**Results for crystals of space group P4_2/mmc that contain arsenic: volume per atom and density**

This section turns to 6 crystals of space group P4_2/mmc that contain arsenic, whose volume per atom and density were computed with r2SCAN as implemented in the unnamed code and are listed in the table that follows. Unlike the other columns, the mean atomic mass is not calculated but simply follows from the formula of each crystal.

| crystal | volume per atom (Å³) | mean atomic mass (u) | density (g/cm³) |
|---|---|---|---|
| AgPbAs | 28.488 | 130 | 7.577 |
| ZrCoAs | 17.102 | 75 | 7.285 |
| CuPbAs | 26.674 | 115 | 7.173 |
| LiPbAs | 28.087 | 96 | 5.697 |
| NaPbAs | 30.988 | 102 | 5.450 |
| KPbAs | 35.643 | 107 | 4.988 |

The largest volume per atom in the table is found for KPbAs, namely 35.643 Å³, and the smallest for ZrCoAs, namely 17.102 Å³. In most cases, a crystal whose density is higher than that of another has the smaller volume per atom of the two, though some pairs depart from this pattern. An exception can be seen in AgPbAs compared with CuPbAs, since AgPbAs has a higher density (7.577 g/cm³ as opposed to 7.173 g/cm³) but a larger volume per atom (28.488 Å³ as opposed to 26.674 Å³). In AgPbAs, the atoms take up more room than in CuPbAs, yet AgPbAs is the denser of the two. The explanation lies in the mean atomic mass, which amounts to 130 u in AgPbAs as against 115 u in CuPbAs. A steady rise in the volume per atom is found along LiPbAs 28.087 Å³, NaPbAs 30.988 Å³, KPbAs 35.643 Å³, where one element is exchanged for the next one down its group.